The table below lists the volume per atom, lattice parameter c and formation energy of 11 crystals of space group I-42d that contain sulfur, which I calculated with HSE06 in VASP 6.6.1. One column differs from the others: the mean atomic mass is given by the formula, not by the calculations.

\begin{tabular}{lrrrr}
\hline
crystal & mean atomic mass (u) & volume per atom (Å³) & c (Å) & formation energy (eV/atom) \\
\hline
CuBS2 & 34.62 & 14.12 & 8.95 & -0.46 \\
ScCuS2 & 43.16 & 21.27 & 11.45 & -1.34 \\
AgGaS2 & 60.43 & 21.71 & 10.45 & -0.63 \\
Ga2GeS & 61.03 & 22.30 & 11.38 & -0.35 \\
CdZnS2 & 60.48 & 22.51 & 11.19 & -0.84 \\
ScAgS2 & 54.24 & 24.48 & 11.64 & -1.28 \\
KGaS2 & 43.24 & 25.45 & 8.59 & -1.11 \\
TlAgS2 & 94.09 & 25.74 & 11.66 & -0.21 \\
Cd2SeS & 83.96 & 27.21 & 12.04 & -0.75 \\
SnS2 & 60.94 & 29.72 & 9.81 & -0.36 \\
Cd2TeS & 96.12 & 30.04 & 12.40 & -0.64 \\
\hline
\end{tabular}

I find the largest lattice parameter c for Cd2TeS, at 12.40 Å, and the smallest for KGaS2, at 8.59 Å. Where the lattice parameter c is larger, the mean atomic mass is mostly higher as well. Compare ScCuS2 and SnS2. The lattice parameter c is 11.45 Å for ScCuS2 and 9.81 Å for SnS2, the mean atomic mass 43.16 u and 60.94 u. Here the crystal with the larger lattice parameter c has the lower mean atomic mass, contrary to the trend.